### Calculated density and lattice parameter a of crystals of space group Imma

The table below lists the density and lattice parameter a of 10 crystals of space group Imma. All values were calculated with LDA in the unnamed plane-wave code.

```
crystal,density (g/cm³),a (Å)
BaPbO3,8.589,5.9555
BaHfTi2O7,6.699,6.8141
LaYI2O2,6.028,5.6128
BaTi2SnO7,5.847,6.8378
MnNiS2,5.669,6.6456
BaZrTi2O7,5.571,6.8506
CoNi3Si8,5.079,5.3073
RbVFeO6,4.338,6.6823
RbVMnO6,4.286,6.7189
RbVCrO6,4.183,6.7875
```

For these crystals, the density does not follow the lattice parameter a in any clear way. At 6.8506 Å, the lattice parameter a of BaZrTi2O7 is the largest in this set, while CoNi3Si8 has the smallest lattice parameter a, 5.3073 Å.

Not every crystal considered here is necessarily one that can be made, and calculations like these do not settle the question. Some exist only on paper.